Computed effective electron masses of crystals that contain zirconium

The values of effective electron masses shown here for 6 crystals that contain zirconium come from LDA (VWN) calculations carried out in FLEUR. For the structures, we used geometries relaxed with PBE+D3(BJ). Unlike the other columns, the mean atomic mass comes straight from the formula rather than from the calculations.

```json
[
  {"crystal": "ZrIN", "structure": "Pmmn", "mean atomic mass (u)": 77.4, "electron mass (mₑ)": 0.4},
  {"crystal": "ZrNCl", "structure": "R-3m", "mean atomic mass (u)": 46.9, "electron mass (mₑ)": 0.9},
  {"crystal": "ZrSeS", "structure": "P3m1", "mean atomic mass (u)": 67.4, "electron mass (mₑ)": 0.5},
  {"crystal": "ZrPtS4", "structure": "P2/m", "mean atomic mass (u)": 69.1, "electron mass (mₑ)": 0.4},
  {"crystal": "Zr2SeS3", "structure": "P3m1", "mean atomic mass (u)": 59.6, "electron mass (mₑ)": 0.6},
  {"crystal": "ZrSnSe2S2", "structure": "P3m1", "mean atomic mass (u)": 72.0, "electron mass (mₑ)": 0.4}
]
```

The effective electron mass and the mean atomic mass run roughly against each other in this table, in that a larger effective electron mass usually comes with a lower mean atomic mass.